Calculations with PET-OMAD-S in UPET 0.3.1 give the linear thermal expansion coefficient at 300 K and elastic constant C12 of the 10 crystals that contain magnesium shown in the table.

```
crystal                linear thermal expansion at 300 K (×10⁻⁶/K)  C12 (GPa)
MgTiO3 (R-3)                                                  8.73      140.6
MgGeN2 (I-42d)                                                4.16       95.0
CaMgSi2O6 (R-3)                                              12.27       90.1
MgPtSb (half-Heusler)                                        13.17       75.5
MgS (zinc blende)                                             5.17       49.1
MgPb2SeS2 (P-3m1)                                            21.12       36.2
Mg2FeH6 (Fm-3m)                                              26.91       30.2
Mg2PI (R-3m)                                                 20.75       28.4
Li2MgPb (Heusler)                                            45.01       27.1
Li2MgIn (Heusler)                                            30.59       26.7
```

Li2MgPb has the largest linear thermal expansion coefficient at 300 K in the table, at 45.01 ×10⁻⁶/K, and MgGeN2 the smallest, at 4.16 ×10⁻⁶/K. The elastic constant C12 broadly runs against the linear thermal expansion coefficient at 300 K: crystals whose linear thermal expansion coefficient at 300 K is larger mostly have a lower elastic constant C12. CaMgSi2O6 departs from this: its linear thermal expansion coefficient at 300 K is larger than that of MgS (12.27 ×10⁻⁶/K against 5.17 ×10⁻⁶/K), yet its elastic constant C12 is higher (90.1 GPa against 49.1 GPa).